Crystals of two elements and their calculated basal-plane phonon-limited resistivity at 300 K and shear modulus

The table below lists the basal-plane phonon-limited resistivity at 300 K and shear modulus of 10 crystals of two elements, calculated with PBEsol in the unnamed code.

| crystal | basal-plane phonon-limited resistivity at 300 K (μΩ cm) | shear modulus (GPa) |
|---|---|---|
| CuAg3 (I4/mmm) | 2 | 33.06 |
| NbW4 (R-3m) | 4 | 135.85 |
| ZnPd (P4/mmm) | 5 | 57.72 |
| Nb2Mo3 (R-3m) | 5 | 95.96 |
| Cu3Sn (P6_3/mmc) | 7 | 46.85 |
| TiW2 (I4/mmm) | 10 | 64.79 |
| In2Pd (P4/mmm) | 12 | 23.44 |
| PdTe2 (CdI2 type) | 17 | 29.36 |
| Ta3Al5 (P4/mmm) | 39 | 69.19 |
| Nb2P3 (P-6m2) | 50 | 83.51 |

The basal-plane phonon-limited resistivity at 300 K ranges from 2 μΩ cm for CuAg3 to 50 μΩ cm for Nb2P3. We find no systematic dependence of the basal-plane phonon-limited resistivity at 300 K on the shear modulus among these crystals.